The table lists entropy at 298 K, linear thermal expansion coefficient at 300 K, longitudinal speed of sound and density for 10 crystals of two elements. I calculated all values with r2SCAN in VASP 6.6.1.

| crystal | structure | entropy at 298 K (J/(K·mol of atoms)) | linear thermal expansion at 300 K (×10⁻⁶/K) | longitudinal speed of sound (km/s) | density (g/cm³) |
|---|---|---|---|---|---|
| In2Pd | antifluorite | 43 | 14 | 3.84 | 8.50 |
| Ga2Pd | antifluorite | 40 | 13 | 4.11 | 7.87 |
| In2Ru | Fddd | 38 | 13 | 4.50 | 9.97 |
| CaCl2 | Pnnm | 36 | 19 | 4.43 | 2.19 |
| NbPt | Pmma | 36 | 8 | 5.19 | 14.75 |
| PtW | Pmma | 36 | 6 | 5.10 | 20.55 |
| MgSe | zinc blende | 32 | 6 | 4.77 | 3.27 |
| ZrSe | WC type | 30 | 8 | 5.73 | 7.02 |
| CaSi2 | P4_332 | 28 | 11 | 6.47 | 2.49 |
| MoP | WC type | 21 | 5 | 7.63 | 7.31 |

A higher longitudinal speed of sound tends to go with a lower entropy at 298 K, though not in every case. One exception: NbPt has a higher longitudinal speed of sound than MgSe, 5.19 km/s against 4.77 km/s, but its entropy at 298 K is higher, 36 J/(K·mol of atoms) against 32 J/(K·mol of atoms). The longitudinal speed of sound ranges from 3.84 km/s for In2Pd to 7.63 km/s for MoP.